Listed below are 16 point defects in crystals that contain calcium with their defect formation energy, maximum shift of a host atom and outward shift of the neighbours. All values were computed with PBE using VASP.

```
crystal,crystal structure,defect,defect formation energy (eV),max. shift of a host atom (Å),mean outward shift of neighbours (Å)
CaGa2Sb2,R-3m,"Ga vacancy, cell of 34 atoms",1.387,1.20,-0.507
Ca6BiPCl6,P4/mmm,"P-on-Cl antisite (site 3 of 3), cell of 28 atoms",4.570,0.05,-0.003
CaGa2P2,P6_3/mmc,"P vacancy, cell of 29 atoms",2.826,0.24,-0.244
CaAg,Cmcm,"Ca vacancy, cell of 23 atoms",1.859,0.11,0.033
CaNi2Si2,I4/mmm,"Ni vacancy, cell of 24 atoms",1.704,0.14,-0.109
CaFe2AsP,I4mm,"Fe vacancy, cell of 24 atoms",0.821,0.20,-0.125
CaPt2,cubic Laves,"Ca vacancy, cell of 23 atoms",2.278,0.34,-0.047
CaZrPt6,P4/mmm,"Ca vacancy, cell of 31 atoms",3.587,0.14,-0.090
CaRuN2,R3m,"Ca vacancy, cell of 27 atoms",2.254,0.34,-0.111
CaIrO3,Cmcm,"O vacancy (4-fold site), cell of 29 atoms",3.506,0.14,-0.125
CaLiMg2,P4/mmm,"Li-on-Mg antisite, cell of 32 atoms",0.121,0.04,0.004
Ca4Al6SO12,I-43m,"Al vacancy, cell of 45 atoms",12.617,0.56,0.084
CaH2O2,–,"Ca vacancy, sheet, cell of 34 atoms",9.960,1.11,0.064
Ba3Ca,P6_3/mmc,"Ba vacancy, cell of 23 atoms",1.055,0.24,-0.028
CaBe2Ge2,P4/nmm,"Ca-on-Ge antisite (5-fold site), cell of 30 atoms",3.024,0.64,0.495
Ca3PI3,Pm-3m,"I-on-P antisite, cell of 28 atoms",0.009,0.37,0.372
```

The maximum shift of a host atom does not follow the defect formation energy in any consistent way here. The maximum shift of a host atom is largest for the Ga vacancy in CaGa2Sb2 and smallest for the Li-on-Mg antisite in CaLiMg2, at 1.20 Å and 0.04 Å respectively. Energies are for neutral defects. Atoms removed or added are exchanged with the pure elements.